# Calculated values of band gaps for crystals of space group C2/m that contain oxygen

Calculations with PBEsol in CP2K 2026.2 supply the band gaps of 10 crystals of space group C2/m that contain oxygen, and the table collects the results. It should be kept in mind that the geometries come from a prior relaxation with r2SCAN. The column for mean atomic mass stands apart from the rest, because it is determined by the formula rather than obtained from the calculations.

```
crystal	mean atomic mass (u)	band gap (eV)
HfMoAs2O2	76	0.000
NaAuO2	63	1.092
ZrHf2NbO8	56	0.000
TaNbO5	51	1.845
GaInO3	47	1.385
NbO2	42	0.000
Y2Si2O7	31	4.744
SiGe3O8	31	2.176
Al2Ga2GeO8	30	3.028
Na2MnO3	25	1.389
```

A close similarity in band gap does not guarantee one in mean atomic mass. GaInO3 (1.385 eV) and Na2MnO3 (1.389 eV) are a case in point, with a mean atomic mass of 47 u and 25 u. Crystals with a larger band gap tend to have a lower mean atomic mass, although this is a tendency rather than a strict rule. A counterexample is provided by Y2Si2O7, whose band gap of 4.744 eV is larger than the 1.389 eV of Na2MnO3, while its mean atomic mass (31 u) is nevertheless higher than the 25 u of Na2MnO3. Grouping the table in two, the 3 crystals that contain niobium reach a mean band gap of 0.615 eV, and the other crystals one of 1.973 eV.

Calculations with PBEsol usually underestimate band gaps, so the values here are likely smaller than measured ones. A calculation of this sort does not establish that a crystal can be made, and some of the crystals considered here exist only on paper.